# Computed effective electron mass and formation energy for crystals that contain sulfur

The table below lists the effective electron mass and formation energy of 9 crystals that contain sulfur, all calculated with vdW-DF-cx in SIESTA 5.4.2.

```
crystal              electron mass (mₑ)  formation energy (eV/atom)
Ge4Se3S (Pm)                       0.21                      -0.358
Mg5Zn2S7 (Immm)                    0.45                      -1.371
Cs2Y2Hg2Se5S (Amm2)                0.25                      -1.474
Cs2Y2Hg2Se3S3 (Cm)                 0.27                      -1.523
Na5InSe2S2 (P2_1)                  0.26                      -1.139
Cs2Y2Hg2SeS5 (Amm2)                0.30                      -1.587
Cd6TeSe2S3 (P31m)                  0.08                      -0.571
BeCdSeS (P3m1)                     0.15                      -0.633
In4TeSeS2 (Cm)                     0.10                      -0.506
```

Of all entries, Ge4Se3S has the highest formation energy at -0.358 eV/atom, and Cs2Y2Hg2SeS5 has the lowest formation energy at -1.587 eV/atom. A higher formation energy mostly comes with a smaller effective electron mass in this table, though not in every case. Exceptions exist. For Ge4Se3S, the formation energy is -0.358 eV/atom and the effective electron mass 0.21 mₑ, for Cd6TeSe2S3 they are -0.571 eV/atom and 0.08 mₑ, so the formation energy of Ge4Se3S is higher while its effective electron mass is larger. A mean formation energy of -1.528 eV/atom applies to the 3 crystals that contain yttrium, against -0.763 eV/atom for all other entries.